Here 12 crystals that contain titanium are set out with their minimum optical phonon frequency and electron–phonon coupling constant. None of these figures is measured: each was computed with r2SCAN in the unnamed plane-wave code.

\begin{tabular}{lrrr}
\hline
crystal & structure & min. optical phonon at Γ (cm⁻¹) & electron–phonon coupling λ \\
\hline
TiCu & P4/nmm & 180.5 & 0.310 \\
TiTaRe2 & P4mm & 110.7 & 0.294 \\
TiWC2 & P-6m2 & 255.8 & 0.915 \\
TiMoGe2 & P4mm & 126.0 & 0.405 \\
Ti2Cu & I4/mmm & 165.4 & 0.295 \\
TiNbRuMo & F-43m & 199.3 & 0.531 \\
TiNbCN & I4\_1md & 193.3 & 0.749 \\
TiAl & P4/mmm & 278.3 & 0.384 \\
TiGa2Ag & P-6m2 & 77.7 & 0.558 \\
Ba2TiTaO6 & Fm-3m & 127.6 & 0.170 \\
TiMo2 & I4/mmm & 220.8 & 0.349 \\
ZrTiC2 & R-3m & 211.9 & 0.225 \\
\hline
\end{tabular}

Looking down the electron–phonon coupling constant column, the values run from 0.170 for Ba2TiTaO6 up to 0.915 for TiWC2. Setting the minimum optical phonon frequency against the electron–phonon coupling constant, we find no consistent pattern in these crystals.